# Calculated work function and surface energy of films that contain barium

The table below lists the work function and surface energy of 6 films that contain barium, all calculated with LDA in SIESTA 5.4.2.

| crystal | crystal structure | film | work function (eV) | surface energy (J/m²) |
|---|---|---|---|---|
| BaNiS2(100) | P4/nmm | 10.8 Å | 4.0 | 0.91 |
| Ba2IrO4(001) | I4/mmm | 6.5 Å | 1.9 | 0.68 |
| BaHfO2(11-20) | R3m | 7.3 Å | 1.4 | 0.37 |
| BaSi(001) | Cmcm | 4.1 Å | 1.9 | 0.77 |
| BaRh2As2(101) | I4/mmm | 7.7 Å | 3.7 | 1.09 |
| BaNiAgP2(100) | I-4m2 | 4.1 Å | 4.5 | 0.96 |

The surface energy and the work function follow each other fairly well. A higher surface energy usually means a larger work function. An exception to this trend shows up with BaRh2As2(101) and BaNiS2(100). Although BaRh2As2(101) has the higher surface energy of the two (1.09 J/m² against 0.91 J/m²), its work function is smaller, at 3.7 eV against 4.0 eV.